Formation energy, volume per atom and net spin moment per atom of crystals that contain zinc

The table lists the formation energy, volume per atom and net spin moment per atom of 18 crystals that contain zinc, calculated with PBE in VASP.

| crystal | structure | formation energy (eV/atom) | volume per atom (Å³) | net moment per atom (μB) |
|---|---|---|---|---|
| Zn2Ni2RhC2 | Pbam | 0.42 | 11.9 | 0.000 |
| MnZn5Ir6C3 | Pmma | 0.17 | 12.6 | 0.000 |
| MnZn3 | R-3m | 0.09 | 14.4 | 0.711 |
| Mn7Zn6Ge2 | Fd-3m | 0.07 | 14.2 | 1.379 |
| Zn5Co7C3 | Pmma | 0.06 | 10.5 | 0.012 |
| Zn9Cr2Si3 | P-3m1 | 0.04 | 14.9 | 0.001 |
| ZnGaFe6 | P2/m | 0.01 | 12.2 | 1.725 |
| NbVZn4 | P6_3/mmc | -0.04 | 14.7 | 0.000 |
| Zn2RhRu | Heusler | -0.06 | 13.9 | 0.232 |
| Nb3V3ZnFe5 | R3m | -0.08 | 13.7 | 0.569 |
| Ca2ZnNi2Pb6 | Cmcm | -0.09 | 26.5 | 0.000 |
| Zn6Al4Co3 | P6_3/mmc | -0.20 | 13.9 | 0.000 |
| Gd3ZnC | Pm-3m | -0.25 | 24.1 | 4.490 |
| EuZnAlP2 | P2/m | -0.71 | 19.8 | 1.400 |
| MnZn2Cd3O6 | Cm | -1.20 | 14.7 | 0.399 |
| VZnSO2 | P4/mmm | -1.34 | 13.7 | 0.136 |
| Sr2ZnReO6 | Fm-3m | -2.13 | 12.9 | 0.100 |
| Cs2ZnMoF6 | Fm-3m | -2.30 | 23.7 | 0.200 |

No clear link between the formation energy and the net spin moment per atom appears in these data.

PBE usually gives volumes slightly larger than measured, and so densities slightly too low. Whether each of these crystals can actually be made is not settled by such calculations. Some are known only on paper.